## Computed Debye temperature, bulk modulus and longitudinal speed of sound of crystals that contain silver

Each row of the table is one of 9 crystals that contain silver. The columns hold Debye temperature, bulk modulus and longitudinal speed of sound, and these were computed in UPET with PET-OMat-S.

| crystal | elastic Debye temperature (K) | bulk modulus (GPa) | longitudinal speed of sound (km/s) |
|---|---|---|---|
| CdAg2SnSe4 (Aem2) | 160.8 | 40.2 | 3.221 |
| Li2AgN (P4/mmm) | 334.4 | 48.0 | 4.714 |
| NiAgAu2Sn2 (Cmcm) | 149.1 | 68.2 | 2.845 |
| Zn3Ag3Ge2 (Pmm2) | 157.6 | 74.5 | 3.347 |
| Ag5Au4 (I4/mmm) | 165.5 | 107.7 | 3.168 |
| AlCu2Ag (P2/m) | 284.5 | 116.3 | 4.552 |
| Co3NiCu8Ag4 (P3m1) | 316.0 | 132.0 | 4.577 |
| Ag2Mo (Immm) | 245.7 | 136.7 | 4.240 |
| Ni3CuAg2 (P3m1) | 311.1 | 138.9 | 4.606 |

The highest Debye temperature in this set belongs to Li2AgN, and the lowest Debye temperature belongs to NiAgAu2Sn2. Their values are 334.4 K and 149.1 K. On the whole, a higher longitudinal speed of sound goes with a higher Debye temperature in this table. A few crystals may not follow this. Zn3Ag3Ge2 and Ag5Au4 go against this tendency. Zn3Ag3Ge2 has the higher longitudinal speed of sound of the two (3.347 km/s and 3.168 km/s), but its Debye temperature of 157.6 K is lower than that of Ag5Au4, which is 165.5 K. Of the crystals in the table, 3 contain copper. These have a mean Debye temperature of 303.9 K. The other crystals have a mean of 202.2 K.